We calculate the volume per atom, Fermi velocity and density of 16 crystals that contain silver with LDA, using CP2K 2026.2, and collect the values in the table below. We take the mean atomic mass directly from the formula rather than from the calculations.

```
crystal                volume per atom (Å³)  mean Fermi velocity (×10⁵ m/s)  mean atomic mass (u)  density (g/cm³)
Ag2Sn (antifluorite)                   21.3                          11.742                   111              8.7
Ag3Sn (P-3m1)                          18.3                          11.365                   111             10.0
InAg3 (P-3m1)                          17.7                          10.839                   110             10.3
GaAg3 (P-3m1)                          16.2                          10.578                    98             10.1
InCuAgSn (P3m1)                        20.3                           9.896                   101              8.3
AlAgTe2 (Amm2)                         26.1                           9.451                    98              6.2
In2CuAg (Pmm2)                         18.3                           9.301                   100              9.1
MgAgBi (half-Heusler)                  23.9                           8.623                   114              7.9
AgS (C2/c)                             18.1                           5.874                    70              6.4
Ni2AgGe (Heusler)                      12.4                           5.837                    74             10.0
ZrAg (P4/nmm)                          18.9                           5.173                   100              8.7
ScAg (CsCl type)                       18.7                           4.397                    76              6.8
Ti2CuAg (P4mm)                         14.7                           3.883                    67              7.5
AlCoAg2 (P3m1)                         14.2                           3.848                    75              8.8
AgF (rock salt)                        13.9                           2.239                    63              7.6
GaAgO2 (P4/mmm)                        12.2                           2.136                    52              7.1
```

- On the whole, the Fermi velocity rises with the mean atomic mass, with some exceptions.
- The tendency does not hold for MgAgBi and GaAg3. With 114 u against 98 u, MgAgBi has the higher mean atomic mass, yet its Fermi velocity is lower: 8.623 ×10⁵ m/s against 10.578 ×10⁵ m/s.
- The Fermi velocity is highest for Ag2Sn, at 11.742 ×10⁵ m/s, and lowest for GaAgO2, at 2.136 ×10⁵ m/s.

LDA usually gives volumes slightly smaller than measured, and so densities slightly too high.